Calculated formation energy and density of states near the Fermi level of crystals of three elements

I run PBEsol calculations in VASP for 7 crystals of three elements, and the table shows the resulting formation energy and density of states near the Fermi level. I include the mean atomic mass for comparison, but it comes straight from the formula, not from the calculations.

| crystal | structure | mean atomic mass (u) | formation energy (eV/atom) | DOS within 0.2 eV of the Fermi level (states/eV per atom) |
|---|---|---|---|---|
| CaHgF3 | R3c | 59.5 | -2.5862 | 0.43 |
| TiAl2Ni | Pmc2_1 | 40.1 | -0.3401 | 0.77 |
| ScBN2 | P4/mmm | 20.9 | -0.0761 | 0.16 |
| MgNiBi | half-Heusler | 97.3 | -0.2300 | 0.48 |
| SiGe3Pb2 | Cm | 110.1 | 0.2573 | 0.11 |
| Li2AgP | P6_3/mmc | 38.2 | -0.5096 | 0.08 |
| Ta5CN4 | R-3m | 97.3 | -0.9973 | 0.37 |

Between the density of states near the Fermi level and the formation energy, this table shows no clear relation. The formation energy ranges from -2.5862 eV/atom for CaHgF3 up to 0.2573 eV/atom for SiGe3Pb2.